The outward shift of the neighbours and density of states near the Fermi level of 14 nitrogen vacancies were calculated with PBE. The program was VASP. The results are in the table.

```
crystal    crystal structure                                                                               defect  mean outward shift of neighbours (Å)  DOS within 0.4 eV of the Fermi level (states/eV per atom)
Ti2CN                   R-3m                                                          N vacancy, cell of 27 atoms                                 0.083                                                        0.3
ScTiN2                  Pmmn                                  N vacancy (next to 4 Sc and 2 Ti), cell of 31 atoms                                 0.078                                                        0.3
Hf3CN2                I4/mmm                                                          N vacancy, cell of 29 atoms                                 0.060                                                        0.2
Ti2NbMoN4               P3m1                                           N vacancy (next to 6 Ti), cell of 31 atoms                                 0.051                                                        0.5
ZrHf5N6                P-6m2                                            N vacancy (site 2 of 3), cell of 47 atoms                                 0.029                                                        0.3
ZrN                   I4/mmm                   N vacancy, −3% biaxial strain in the (001) plane, cell of 31 atoms                                 0.026                                                        0.3
InN                rock salt                                                          N vacancy, cell of 31 atoms                                 0.023                                                        0.1
Al3PN2                  P3m1                                            N vacancy (site 1 of 4), cell of 35 atoms                                 0.018                                                        0.1
TaNb2N3                P-6m2                                  N vacancy (next to 3 Nb and 3 Ta), cell of 23 atoms                                 0.013                                                        0.3
Hf4CS2N                P-3m1                                                          N vacancy, cell of 31 atoms                                 0.012                                                        0.3
TaNbN2                  Pmma                                  N vacancy (next to 2 Nb and 4 Ta), cell of 31 atoms                                -0.010                                                        0.3
TaW2N3                 P-6m2                                            N vacancy (next to 6 W), cell of 23 atoms                                -0.030                                                        0.3
TaWN2                   P3m1  N vacancy (next to 4 W), +0.8% biaxial strain in the (0001) plane, cell of 31 atoms                                -0.092                                                        0.4
AlInSbN                  R3m                                                          N vacancy, cell of 27 atoms                                -0.960                                                        0.2
```

The outward shift of the neighbours and the density of states near the Fermi level show no clear relation in this table.